Calculations with PBE in VASP gave the density of states near the Fermi level, maximum shift of a host atom and outward shift of the neighbours of 13 point defects in crystals that contain nickel, which are listed in the table.

```
crystal     crystal structure                                             defect  DOS within 0.4 eV of the Fermi level (states/eV per atom)  max. shift of a host atom (Å)  mean outward shift of neighbours (Å)
Ni2Pt               CdI2 type                Ni-on-Pt antisite, cell of 27 atoms                                                       1.49                           0.03                                 -0.03
Fe6NiPt                 Fm-3m                Fe-on-Pt antisite, cell of 32 atoms                                                       1.15                           0.04                                 -0.04
CoNi2S4                spinel                Ni-on-Co antisite, cell of 28 atoms                                                       0.57                           0.05                                  0.05
AlNiCu                   P3m1                Al-on-Cu antisite, cell of 27 atoms                                                       0.59                           0.06                                  0.02
Al2CoNi                  Imm2         Co vacancy (site 1 of 3), cell of 23 atoms                                                       0.49                           0.07                                 -0.05
MnNi3              Cu3Au type                       Ni vacancy, cell of 31 atoms                                                       1.08                           0.07                                 -0.02
Ni2P                    P-62m        Ni vacancy (11-fold site), cell of 26 atoms                                                       0.55                           0.07                                  0.01
NiB                      Cmcm                       Ni vacancy, cell of 23 atoms                                                       0.34                           0.09                                  0.00
Al2NiCu                P4/mmm                Al-on-Ni antisite, cell of 32 atoms                                                       0.24                           0.11                                  0.11
NiSi2                fluorite                Ni-on-Si antisite, cell of 24 atoms                                                       0.33                           0.12                                  0.10
Co3NiSi8                 Cmmm  Si-on-Co antisite (site 2 of 2), cell of 24 atoms                                                       0.25                           0.13                                  0.13
Al5Ni2               P6_3/mmc         Ni vacancy (9-fold site), cell of 27 atoms                                                       0.38                           0.15                                 -0.05
CoNi2RuSi8             P4/mmm                       Ni vacancy, cell of 23 atoms                                                       0.31                           0.28                                 -0.02
```

A larger maximum shift of a host atom tended to go with a lower density of states near the Fermi level in this table. An example that did not follow was the Ni vacancy in Al5Ni2 against the Al-on-Ni antisite in Al2NiCu. The maximum shift of a host atom was 0.15 Å for the Ni vacancy in Al5Ni2 and 0.11 Å for the Al-on-Ni antisite in Al2NiCu, yet the density of states near the Fermi level of the Ni vacancy in Al5Ni2 (0.38 states/eV per atom) was higher than that of the Al-on-Ni antisite in Al2NiCu (0.24 states/eV per atom).